Films with (11-20) faces: mean nearest-neighbour distance and surface energy

The table below lists the mean nearest-neighbour distance and surface energy of 10 films with (11-20) faces, all calculated with SevenNet-l3i5+D3(BJ) in SevenNet.

```
crystal           crystal structure   film  mean nearest-neighbour distance (Å)  surface energy (J/m²)
In3SbAs2(11-20)                P3m1  4.4 Å                               2.6886                   0.49
ZrZnO3(11-20)                   R3c  5.3 Å                               1.9749                   1.41
InN(11-20)                 wurtzite  9.0 Å                               2.1302                   1.51
CdAs2O6(11-20)                P-31m  7.3 Å                               1.8504                   1.26
AlInCdO4(11-20)                 R3m  8.4 Å                               1.9803                   1.09
CsGeCl3(11-20)                  R3m  7.7 Å                               2.6034                   0.16
Sr2NF(11-20)                   R-3m  7.6 Å                               2.4326                   1.07
GaInS3(11-20)                   R3c  9.5 Å                               2.3261                   0.51
ZnCdTe2(11-20)                  R3m  8.9 Å                               2.6629                   0.35
BeCdHgTe3(11-20)               P3m1  6.7 Å                               2.6001                   0.29
```

Looking at the mean nearest-neighbour distance, the two ends are In3SbAs2(11-20) (2.6886 Å) and CdAs2O6(11-20) (1.8504 Å). Most of the time, the crystals whose surface energy is higher are the ones whose mean nearest-neighbour distance is smaller. This does not hold for In3SbAs2(11-20) and CsGeCl3(11-20), though: the surface energy of In3SbAs2(11-20) is higher (0.49 J/m² compared with 0.16 J/m²), yet its mean nearest-neighbour distance is larger than that of CsGeCl3(11-20) (2.6886 Å compared with 2.6034 Å). AlInCdO4(11-20) (1.09 J/m²) and Sr2NF(11-20) (1.07 J/m²) hardly differ in surface energy. Their mean nearest-neighbour distances, however, are 1.9803 Å and 2.4326 Å.